# Sheets that contain selenium: minimum direct gap, effective hole mass and effective electron mass

Below are 6 sheets that contain selenium with their minimum direct gap, effective hole mass and effective electron mass, all computed with optB88-vdW using SIESTA. Structures were relaxed beforehand with r2SCAN+D3(BJ).

| crystal | form | minimum direct gap (eV) | hole mass (mₑ) | electron mass (mₑ) |
|---|---|---|---|---|
| MoSe2 | 2 layers | 1.4 | 1.34 | 0.56 |
| Mo2SeS3 | 2 layers | 1.6 | 0.98 | 0.50 |
| Pt2Sn2SeS7 | single layer | 1.9 | 0.59 | 0.60 |
| HfSeS | 2 layers | 0.9 | 0.21 | 0.50 |
| WMoSe3S | 2 layers | 1.5 | 1.31 | 0.51 |
| BiSbTe2Se | 2 layers | 0.6 | 0.33 | 0.09 |

- The largest minimum direct gap belongs to Pt2Sn2SeS7, at 1.9 eV, and the smallest minimum direct gap to BiSbTe2Se, at 0.6 eV.
- Crystals with a larger effective electron mass tend to have a larger minimum direct gap.
- Not every pair fits. Although the effective electron mass of MoSe2 is larger than that of Mo2SeS3 (0.56 mₑ, 0.50 mₑ), its minimum direct gap, 1.4 eV, is smaller than the 1.6 eV of Mo2SeS3.